The table lists density of states near the Fermi level, defect formation energy and maximum atomic spin moment for 6 point defects in crystals that contain nickel, all calculated with PBE in Quantum ESPRESSO.

```json
[
  {"crystal": "FeNiN", "crystal structure": "P4/mmm", "defect": "Fe-on-Ni antisite, cell of 24 atoms", "DOS within 0.4 eV of the Fermi level (states/eV per atom)": 0.9, "defect formation energy (eV)": 0.1, "max. spin moment of an atom (μB)": 2.07},
  {"crystal": "Fe2Ni3Pt3", "crystal structure": "P-4m2", "defect": "Ni vacancy (next to 4 Fe, 4 Ni and 4 Pt), cell of 31 atoms", "DOS within 0.4 eV of the Fermi level (states/eV per atom)": 0.9, "defect formation energy (eV)": 1.6, "max. spin moment of an atom (μB)": 3.16},
  {"crystal": "FeNi3", "crystal structure": "I4/mmm", "defect": "Ni vacancy (site 1 of 2), cell of 31 atoms", "DOS within 0.4 eV of the Fermi level (states/eV per atom)": 1.0, "defect formation energy (eV)": 1.5, "max. spin moment of an atom (μB)": 2.90},
  {"crystal": "Ni2Cu", "crystal structure": "CdI2 type", "defect": "Ni-on-Cu antisite, cell of 27 atoms", "DOS within 0.4 eV of the Fermi level (states/eV per atom)": 1.3, "defect formation energy (eV)": 0.1, "max. spin moment of an atom (μB)": 0.60},
  {"crystal": "Ni2Pt", "crystal structure": "CdI2 type", "defect": "Pt-on-Ni antisite, cell of 27 atoms", "DOS within 0.4 eV of the Fermi level (states/eV per atom)": 1.4, "defect formation energy (eV)": -0.2, "max. spin moment of an atom (μB)": 0.83},
  {"crystal": "Ni", "crystal structure": "I4/mmm", "defect": "B interstitial, +1.5% biaxial strain in the (001) plane, cell of 28 atoms", "DOS within 0.4 eV of the Fermi level (states/eV per atom)": 1.5, "defect formation energy (eV)": 0.2, "max. spin moment of an atom (μB)": 0.69}
]
```

The largest maximum atomic spin moment in the table is that of the Ni vacancy in Fe2Ni3Pt3 (3.16 μB), the smallest that of the Ni-on-Cu antisite in Ni2Cu (0.60 μB). Most crystals with a larger maximum atomic spin moment have a lower density of states near the Fermi level, but the trend is not strict.

The trend fails for the Ni vacancy in FeNi3 and the Fe-on-Ni antisite in FeNiN. Although the maximum atomic spin moment of the Ni vacancy in FeNi3 is larger (2.90 μB, against 2.07 μB), its density of states near the Fermi level is higher, at 1.0 states/eV per atom against 0.9 states/eV per atom. Taking only the 3 crystals that contain iron gives a mean maximum atomic spin moment of 2.71 μB. All other entries give 0.71 μB.

All defects here are neutral, and their energies are for exchange of atoms with the pure elements.